The table lists the band gaps of 11 crystals that contain sulfur, calculated with HSE06@PBE in GPAW. The calculations used crystal structures that had been relaxed with PBE. Values of the mean atomic mass were obtained from the formula, not from the calculations.

| crystal | structure | band gap (eV) | mean atomic mass (u) |
|---|---|---|---|
| CdPbTeS | R3m | 0.7 | 120 |
| MgPbSeS | Pmm2 | 0.7 | 86 |
| Cd4TeS3 | Amm2 | 0.9 | 84 |
| BaAg2SnS4 | I222 | 1.4 | 75 |
| ZnCd2SeS2 | Imm2 | 1.8 | 72 |
| Be3Cd3Se5S | P3m1 | 1.8 | 66 |
| YAgS2 | R-3m | 3.3 | 65 |
| Zn4Cd4SeS7 | P3m1 | 2.1 | 63 |
| HfSiGeS6 | P2 | 2.4 | 52 |
| LiSbS3 | R3c | 1.0 | 45 |
| NaLiSO4 | P6_3 | 6.6 | 18 |

In general, the band gap is smaller where the mean atomic mass is higher. Although the mean atomic mass of YAgS2 (65 u) is higher than that of LiSbS3 (45 u), the band gap of YAgS2 (3.3 eV) is larger than that of LiSbS3 (1.0 eV).